The table below lists the maximum zone-centre phonon frequency without LO shift and density of 13 crystals of space group I4/mmm, all calculated with PET-OMAD-S in UPET 0.3.1.

\begin{tabular}{lrr}
\hline
crystal & max. phonon at Γ, no LO shift (cm⁻¹) & density (g/cm³) \\
\hline
W2Ge3 & 219.19 & 12.99 \\
LaPd2Si2 & 359.08 & 7.65 \\
YSc2N3 & 601.79 & 4.98 \\
GaTl5Bi6 & 85.55 & 11.28 \\
MgSn2SeS2 & 256.63 & 4.92 \\
LuC2 & 1568.86 & 9.03 \\
NiCuSn & 235.23 & 9.27 \\
AlTc2 & 352.99 & 8.96 \\
Re2Pb & 203.05 & 17.80 \\
Hf3Pt4 & 159.51 & 17.73 \\
TiGe3 & 223.25 & 6.74 \\
BaFe2P2 & 419.29 & 5.98 \\
ZrAg2 & 196.74 & 9.30 \\
\hline
\end{tabular}

The table spans maximum zone-centre phonon frequency without LO shift values from 85.55 cm⁻¹ for GaTl5Bi6 up to 1568.86 cm⁻¹ for LuC2. There is a general tendency for the maximum zone-centre phonon frequency without LO shift to be lower in crystals whose density is higher. Exceptions exist. Take LuC2: its density, 9.03 g/cm³, is higher than that of MgSn2SeS2, 4.92 g/cm³. Yet its maximum zone-centre phonon frequency without LO shift, 1568.86 cm⁻¹, is higher than that of MgSn2SeS2, 256.63 cm⁻¹. Re2Pb and GaTl5Bi6 are another exception: Re2Pb has the higher density (17.80 g/cm³ against 11.28 g/cm³), yet its maximum zone-centre phonon frequency without LO shift is higher (203.05 cm⁻¹ against 85.55 cm⁻¹).